For 10 crystals that contain arsenic the table gives mean nearest-neighbour distance and density. The numbers were calculated with r2SCAN+D3(BJ), run in the unnamed code. The mean atomic mass column comes from the formula alone, not from the calculations.

```
crystal,structure,mean atomic mass (u),mean nearest-neighbour distance (Å),density (g/cm³)
In2AsP,P3m1,83.88,2.5710,5.22
In6AsN5,P31m,69.49,2.1915,6.76
GaInSbAs,Cm,95.31,2.5525,5.61
Sb2As2Te3S3,C2/m,87.23,2.6332,5.45
In2SbAs,P3m1,106.58,2.6861,5.65
AgHgAsO3,Cc,71.90,1.9193,8.10
AlGa2As3,P3m1,65.20,2.4421,4.82
AsCl5,P2_1/c,42.03,2.1812,2.40
Zn6As3BrCl2,P31m,63.99,2.4076,4.44
Ga6AsN5,P31m,46.94,1.9860,6.12
```

A higher mean atomic mass usually comes with a larger mean nearest-neighbour distance here, with some exceptions. AgHgAsO3 breaks this: its mean atomic mass is higher than that of Zn6As3BrCl2, 71.90 u against 63.99 u, yet its mean nearest-neighbour distance is smaller, 1.9193 Å against 2.4076 Å. In2SbAs has the largest mean nearest-neighbour distance in the table, 2.6861 Å, while AgHgAsO3 has the smallest, 1.9193 Å.